## The Debye temperature, elastic constant C12 and lattice parameter c of crystals of space group I-42m that contain arsenic

For 9 crystals of space group I-42m that contain arsenic, the Debye temperature, elastic constant C12 and lattice parameter c given below were calculated with r2SCAN using VASP.

| crystal | elastic Debye temperature (K) | C12 (GPa) | c (Å) |
|---|---|---|---|
| Al4AsP3 | 516 | 64.5 | 11.0415 |
| Ga4AsP3 | 423 | 58.2 | 10.9990 |
| In4AsP3 | 289 | 51.2 | 11.9081 |
| Ga2CdSiAs4 | 326 | 49.6 | 11.1929 |
| Ga2CdGeAs4 | 307 | 48.7 | 11.3685 |
| Ga2CdSnAs4 | 282 | 47.2 | 11.7877 |
| In2CdSiAs4 | 272 | 46.8 | 11.5832 |
| Ga2CdPbAs4 | 252 | 45.7 | 12.0160 |
| In2CdSnAs4 | 241 | 44.5 | 12.1213 |

In most pairs of crystals, the one whose elastic constant C12 is higher also has the higher Debye temperature. In4AsP3 has a higher elastic constant C12 than Ga2CdSiAs4 (51.2 GPa against 49.6 GPa), yet its Debye temperature is lower, at 289 K against 326 K. A mean elastic constant C12 of 47.1 GPa applies to the 6 crystals that contain cadmium, while the rest average 58.0 GPa.